# Table of change in volume per atom and density of states near the Fermi level for point defects in crystals that contain nitrogen

For 7 point defects in crystals that contain nitrogen, change in volume per atom and density of states near the Fermi level were calculated with HSE06 using the unnamed code. The results are given below.

| crystal | crystal structure | defect | change in volume (%) | DOS within 0.4 eV of the Fermi level (states/eV per atom) |
|---|---|---|---|---|
| ZrN | rock salt | 12.5% Ru | 1.026 | 0.251 |
| TiN | rock salt | Lu-doped, cell of 32 atoms | 2.689 | 0.272 |
| MoN | P6_3mc | Mn-doped, cell of 32 atoms | -1.129 | 0.277 |
| NbN | NiAs type | Cu-doped, cell of 36 atoms | -0.310 | 0.165 |
| ZrHfN2 | P-6m2 | Mo-doped, cell of 36 atoms | -1.055 | 0.212 |
| Al3AsN2 | I-4m2 | 11.1% Se, −0.75% biaxial strain in the (001) plane | 0.633 | 0.071 |
| Hf2TiN3 | P2_1/m | 25% Zr | 0.345 | 0.290 |

The largest value of density of states near the Fermi level is found for Hf2TiN3 with 25% Zr, the smallest for Al3AsN2 with 11.1% Se. The two values are 0.290 states/eV per atom and 0.071 states/eV per atom. Change in volume per atom and density of states near the Fermi level do not follow each other in any evident way here.